The unnamed code was used with RPBE to calculate mean nearest-neighbour distance, band gap and density. The calculations cover 10 crystals that contain aluminium. The table below gives the results. Unlike the other values, the mean atomic mass requires no calculation. The formula determines it.

```
crystal,structure,mean nearest-neighbour distance (Å),mean atomic mass (u),band gap (eV),density (g/cm³)
TiAlCu2,P4/mmm,2.686,50,0.000,5.8
TiAlRh2,P4/mmm,2.666,70,0.000,8.0
TiAl,P4/nmm,2.799,37,0.000,3.7
Al2CuMo2,I4mm,2.691,62,0.000,6.9
TiAlIr2,P4/mmm,2.693,115,0.000,12.9
KTaAl2O6,P4mm,2.009,37,0.241,5.1
GaAlAs2,P3m1,2.503,62,0.569,4.2
GaAlP2,P3m1,2.400,40,1.532,3.1
AlAs,zinc blende,2.499,51,1.623,3.5
Al2GaInO6,R3,1.952,33,2.860,5.4
```

Crystals with a larger band gap mostly have a smaller mean nearest-neighbour distance. The tendency does not hold for every pair. For AlAs, the band gap is larger than for KTaAl2O6 (1.623 eV and 0.241 eV), but the mean nearest-neighbour distance is larger (2.499 Å and 2.009 Å).

Measured band gaps are usually larger than those calculated with RPBE.